### Effective hole mass and band gap across crystals of space group Imm2

PBEsol calculations in SIESTA 5.4.2 gave the effective hole mass and band gap listed here for 8 crystals of space group Imm2. Structures come from an earlier relaxation with r2SCAN.

```
crystal	hole mass (mₑ)	band gap (eV)
Hf3Si3N8	1.90	1.430
ZnSiO3	0.97	2.651
MgZn4O5	0.61	1.155
ZrHfPb2O6	0.58	2.582
Al5As3P2	0.39	1.244
ZnCd2S3	0.32	1.358
B5Sb3As2	0.23	0.695
Ga5As3P2	0.14	1.019
```

In most cases, a crystal with a larger effective hole mass also has a larger band gap. Compare MgZn4O5 and ZnCd2S3: the effective hole mass of MgZn4O5 is larger (0.61 mₑ against 0.32 mₑ), but its band gap is smaller (1.155 eV against 1.358 eV).